## Table of effective electron mass and minimum direct gap for crystals of three elements

The data set covers 13 crystals of three elements. Their effective electron mass and minimum direct gap are computed values, from r2SCAN calculations run in the unnamed code.

<table>
<tr><th>crystal</th><th>electron mass (mₑ)</th><th>minimum direct gap (eV)</th></tr>
<tr><td>Ca3PbF8 (P4/mmm)</td><td>1.29</td><td>5.0</td></tr>
<tr><td>TiSiO4 (P-3m1)</td><td>1.29</td><td>3.8</td></tr>
<tr><td>B2PN (Pmn2_1)</td><td>0.61</td><td>1.0</td></tr>
<tr><td>Ti2Sn3O10 (P-42_1m)</td><td>0.47</td><td>2.3</td></tr>
<tr><td>Cs3AlF6 (Fm-3m)</td><td>0.44</td><td>7.4</td></tr>
<tr><td>LuGaO3 (R3c)</td><td>0.38</td><td>4.3</td></tr>
<tr><td>GaAl3N4 (Pm)</td><td>0.29</td><td>4.1</td></tr>
<tr><td>Cd2BrCl3 (P-6m2)</td><td>0.28</td><td>1.6</td></tr>
<tr><td>NaInTe2 (I4/mcm)</td><td>0.25</td><td>1.2</td></tr>
<tr><td>La3Au3As4 (I-43d)</td><td>0.20</td><td>0.8</td></tr>
<tr><td>MgZn3Se4 (P3m1)</td><td>0.14</td><td>2.1</td></tr>
<tr><td>In5AsP4 (R3m)</td><td>0.06</td><td>0.7</td></tr>
<tr><td>In3As2P (Cmc2_1)</td><td>0.03</td><td>0.5</td></tr>
</table>

At 7.4 eV, the minimum direct gap of Cs3AlF6 is the largest in the table, whereas that of In3As2P, at 0.5 eV, is the smallest. In most cases, the entries with a larger effective electron mass are also those with a larger minimum direct gap. The trend does not hold for B2PN and GaAl3N4. Although B2PN has the larger effective electron mass of the two (0.61 mₑ versus 0.29 mₑ), its minimum direct gap of 1.0 eV is smaller than that of GaAl3N4 (4.1 eV).